## Calculated values of shear modulus and volume per atom for crystals that contain tin

Using PBEsol in GPAW 26.7.0, we calculate the shear modulus and volume per atom for each of 8 crystals that contain tin. The table shows the values.

```
crystal             structure  shear modulus (GPa)  volume per atom (Å³)
CsSnI3       cubic perovskite                 8.37                 46.71
HfSnSe2S2                  C2                 7.07                 29.04
Si10GeSn                   Pm                55.04                 21.31
Hf4Ni4Ge3Sn             P-43m                88.48                 16.78
MgNi2Sn               Heusler                53.64                 14.10
MgHfZnSnO6                 R3                84.15                 11.34
SnSiO3       cubic perovskite               130.14                  9.96
Si2GeSnO8                Immm               140.32                  9.34
```

As a tendency, the table pairs a larger volume per atom with a lower shear modulus. CsSnI3 and HfSnSe2S2 go against this tendency: CsSnI3 has the larger volume per atom (46.71 Å³ against 29.04 Å³), yet its shear modulus is higher, 8.37 GPa against 7.07 GPa. The shear modulus ranges from 7.07 GPa for HfSnSe2S2 to 140.32 GPa for Si2GeSnO8. The mean shear modulus comes to 118.20 GPa for the 3 crystals that contain oxygen and to 42.52 GPa for the others.

The results say nothing about whether all of these crystals can be made. Some of them exist only on paper.